Entries: 6 sheets that contain sulfur. Columns: mean nearest-neighbour distance, effective hole mass and effective electron mass, as calculated with PBE+D3(BJ) in VASP.

| crystal | form | mean nearest-neighbour distance (Å) | hole mass (mₑ) | electron mass (mₑ) |
|---|---|---|---|---|
| In6Se5S | 2 layers | 2.62 | 2.2 | 0.16 |
| Al6Te3Se2S | single layer | 2.49 | 1.9 | 0.36 |
| Pd3P2S8 | 2 layers | 2.11 | 1.1 | 2.37 |
| PtS2 | 2 layers | 2.39 | 0.5 | 0.38 |
| In6TeSe4S | single layer | 2.68 | 0.3 | 0.19 |
| ZrS2 | single layer | 2.56 | 0.3 | 0.47 |

Of all entries, In6TeSe4S has the largest mean nearest-neighbour distance at 2.68 Å, while Pd3P2S8 has the smallest at 2.11 Å. Where the effective electron mass is larger, the mean nearest-neighbour distance is smaller in most cases. Not every pair follows this. For In6TeSe4S the effective electron mass is 0.19 mₑ, for In6Se5S it is 0.16 mₑ, yet the mean nearest-neighbour distance of In6TeSe4S, at 2.68 Å, is larger than the 2.62 Å of In6Se5S.